Calculation of transverse speed of sound, elastic constant C44 and formation energy for crystals of space group R3m

Calculated values of the transverse speed of sound, elastic constant C44 and formation energy are reported here for 9 crystals of space group R3m. All calculations were carried out in MACE at the MACE-MPA-0+D3(BJ) level.

| crystal | transverse speed of sound (km/s) | C44 (GPa) | formation energy (eV/atom) |
|---|---|---|---|
| ScZn3InO6 | 2.89 | 42.26 | -2.0245 |
| Ga2AsP | 2.93 | 36.61 | -0.3606 |
| Mg2Zn5O7 | 2.96 | 35.89 | -1.9280 |
| Al5As3P2 | 3.40 | 33.16 | -0.4800 |
| CuSiAsS | 2.68 | 27.63 | -0.3084 |
| AlInCdO4 | 2.53 | 24.24 | -2.0909 |
| Al4GaSb4P | 2.49 | 23.94 | -0.1373 |
| Al2Ga2InSb5 | 2.13 | 19.70 | -0.0766 |
| NbAu3Te3Se | 1.30 | 15.90 | -0.1940 |

The highest transverse speed of sound in the table is found for Al5As3P2 (3.40 km/s), the lowest for NbAu3Te3Se (1.30 km/s). Crystals with a higher elastic constant C44 tend to have a higher transverse speed of sound as well. This tendency is not followed by ScZn3InO6 and Al5As3P2. Although ScZn3InO6 has the higher elastic constant C44 (42.26 GPa, compared with 33.16 GPa for Al5As3P2), its transverse speed of sound of 2.89 km/s is lower than the 3.40 km/s of Al5As3P2. Among the crystals, 3 contain arsenic. Their mean transverse speed of sound is 3.00 km/s, against 2.38 km/s for the remainder. It is not shown by calculations of this kind whether all of these crystals can be made, and some of them exist only on paper.